### Results for films that contain gallium: mean nearest-neighbour distance and band gap

For 17 films that contain gallium, the mean nearest-neighbour distance and band gap were calculated with PBE. The calculations were performed with VASP, and the results are collected in the table.

```
crystal            crystal structure                    film  mean nearest-neighbour distance (Å)  band gap (eV)
YAl2GaO6(0001)                     –   9 Å, Y at the surface                                1.899            1.1
Al3GaIn2N6(10-10)               P31m                   4.9 Å                                1.900            0.7
Ga2CO(11-20)                    P3m1                   6.7 Å                                1.935            0.0
GaInN2(10-10)                   R-3m                   5.5 Å                                1.984            0.0
AlGaPN(11-20)                   P3m1                   5.2 Å                                2.000            1.3
AlGaAsN(11-20)                   R3m                   7.1 Å                                2.039            0.8
Sc5GaN6(100)                    C2/m                   6.8 Å                                2.175            0.6
GaAlP2(11-20)                   P3m1                   3.9 Å                                2.306            2.1
GaBSb2(11-20)                    R3m                   4.0 Å                                2.328            0.9
GaP(10-10)                  wurtzite                  13.5 Å                                2.348            1.4
Ga2AsP(100)                        –  8 Å, As at the surface                                2.376            1.6
AlGaInAs3(010)                    Cm                   4.2 Å                                2.463            1.7
Li2GaPTe(110)                 P4/mmm                  10.2 Å                                2.541            0.0
AlGaAu(111)                        –  7 Å, Al at the surface                                2.624            0.0
Al3Ga2InSb6(100)                  C2                  13.3 Å                                2.698            0.7
Ti2AlGa(110)                  P4/mmm                   6.0 Å                                2.775            0.0
Ga2In3(100)                   I4/mmm                   5.1 Å                                3.017            0.0
```

The largest mean nearest-neighbour distance in the table is found for Ga2In3(100), at 3.017 Å, and the smallest for YAl2GaO6(0001), at 1.899 Å. For the crystals in the table, the mean nearest-neighbour distance gives no clear indication of the band gap. For YAl2GaO6(0001) and Ga2CO(11-20), nearly identical mean nearest-neighbour distances (1.899 Å vs 1.935 Å) are accompanied by distinctly different band gaps (1.1 eV vs 0.0 eV).